Summary of formation energy and band gap for crystals of space group P-1 that contain tin

Calculations with r2SCAN, carried out in VASP, provide the formation energy and band gap of the 9 crystals of space group P-1 that contain tin listed below. The mean atomic mass is included for reference. It is determined by the formula, not by the calculations. These results do not indicate whether each crystal can actually be made, and some of the crystals exist only on paper.

```
crystal,mean atomic mass (u),formation energy (eV/atom),band gap (eV)
WSnTe2Se2,119.28,-0.18,0.00
CaCuAuSn2,107.60,-0.42,0.00
Hf3SnO8,65.18,-3.37,4.58
TiWMoSnS8,58.57,-0.78,0.00
ZrHfSn2O8,52.93,-2.83,3.32
HfSiGeSnO8,43.83,-2.52,2.91
Ga8GeSnO16,38.66,-2.05,2.84
SiGe2SnO8,35.00,-2.07,2.63
Si2GeSnO8,31.29,-2.32,3.35
```

Separating the 6 crystals that contain oxygen from the rest gives mean band gaps of 3.27 eV and 0.00 eV, respectively. The data indicate that band gap and formation energy tend to move in opposite directions. A larger band gap is mostly accompanied by a lower formation energy. The tendency is not followed by Ga8GeSnO16 and SiGe2SnO8. Here Ga8GeSnO16 has the larger band gap, 2.84 eV compared with 2.63 eV, while its formation energy of -2.05 eV/atom is higher than the value of -2.07 eV/atom for SiGe2SnO8.